# Calculated transverse speed of sound, longitudinal speed of sound and shear modulus of crystals with the rock-salt structure

We calculated the transverse speed of sound, longitudinal speed of sound and shear modulus of 15 crystals with the rock-salt structure with LDA. The calculations were run in SIESTA. The results are in the table.

```
crystal  transverse speed of sound (km/s)  longitudinal speed of sound (km/s)  shear modulus (GPa)
GeTe                                  2.7                                 4.4                47.32
VC                                    6.2                                10.3               231.79
CO                                    6.1                                10.8               116.45
CrN                                   4.1                                 8.3               112.33
SiSn                                  2.2                                 4.4                26.17
CdSe                                  2.3                                 4.2                36.90
TaN                                   2.8                                 5.9               127.57
ZrGe                                  2.8                                 5.4                55.64
TaC                                   4.1                                 6.8               245.30
NbC                                   5.4                                 9.0               228.82
GaN                                   4.9                                 8.1               177.03
SnBi                                  1.6                                 3.2                24.02
HfC                                   3.9                                 6.4               200.61
SnS                                   2.6                                 4.6                36.63
GeSn                                  1.8                                 3.8                21.91
```

There is a trend in the table. Crystals with a higher transverse speed of sound tend to have a higher shear modulus. CO does not fit the trend when compared with TaC. It has the higher transverse speed of sound of the two (6.1 km/s and 4.1 km/s). However, its shear modulus is lower (116.45 GPa and 245.30 GPa). We can follow one element down its group: VC 231.79 GPa, NbC 228.82 GPa, TaC 245.30 GPa. The shear modulus does not follow a single direction.